**Formation energies of crystals that contain chromium**

Below are the calculated formation energies of 8 crystals that contain chromium. The calculations used PBE as implemented in SIESTA 5.4.2. The mean atomic mass is not a result of the calculations, but follows directly from the chemical formula.

| crystal | structure | mean atomic mass (u) | formation energy (eV/atom) |
|---|---|---|---|
| VCr2N3 | P-6m2 | 33 | −0.910 |
| CrMoB4 | P-6m2 | 32 | −0.429 |
| TaV4CrO12 | Cmmm | 35 | −2.477 |
| Ti6CrSiC4 | P-6m2 | 35 | −0.720 |
| CrO2 | P4_2nm | 28 | −1.946 |
| VCr2Sn | Ama2 | 68 | 0.162 |
| CrWB4 | P-6m2 | 47 | −0.375 |
| CrWSi2Ge2 | Amm2 | 73 | −0.046 |

The highest formation energy in the table belongs to VCr2Sn (0.162 eV/atom), the lowest to TaV4CrO12 (−2.477 eV/atom). In most pairs of crystals, the one with the higher formation energy also has the higher mean atomic mass. The tendency does not hold for CrMoB4 and TaV4CrO12. Although the formation energy of CrMoB4 is higher (−0.429 eV/atom compared with −2.477 eV/atom), its mean atomic mass of 32 u is lower than the 35 u of TaV4CrO12.